## Calculated effective electron mass, band gap and mean nearest-neighbour distance of crystals that contain oxygen

For 12 crystals that contain oxygen, the table gives effective electron mass, band gap and mean nearest-neighbour distance. The values come from SCAN calculations that I run in GPAW.

| crystal | structure | electron mass (mₑ) | band gap (eV) | mean nearest-neighbour distance (Å) |
|---|---|---|---|---|
| Si3GeO8 | C2 | 0.6 | 5.447 | 1.6341 |
| CaTaNO2 | P4/mmm | 0.4 | 0.781 | 2.1522 |
| HfSnO3 | cubic perovskite | 0.3 | 2.120 | 2.2263 |
| SnSiO4 | Cmmm | 0.3 | 3.094 | 1.8364 |
| CO2 | P4_12_12 | 0.9 | 7.492 | 1.3663 |
| AlCuO2 | P6_3/mmc | 0.7 | 2.212 | 1.8770 |
| Ca3ZnO4 | Pm-3m | 0.2 | 1.623 | 2.3418 |
| ZrSiO4 | F-43m | 0.7 | 5.407 | 1.6795 |
| SnSiO4 | F-43m | 0.5 | 3.816 | 1.6620 |
| KNbO3 | R3m | 0.9 | 3.048 | 2.0453 |
| NaAlO2 | P6_3/mmc | 0.4 | 2.230 | 1.9720 |
| GeO2 | P4_12_12 | 0.4 | 3.966 | 1.7559 |

CaTaNO2 has the smallest band gap, 0.781 eV, and CO2 the largest, 7.492 eV. As a rule, though not a strict one, a crystal with a larger mean nearest-neighbour distance has a smaller band gap. Against this tendency, KNbO3 has a larger mean nearest-neighbour distance than AlCuO2 (2.0453 Å against 1.8770 Å) and yet a larger band gap (3.048 eV against 2.212 eV).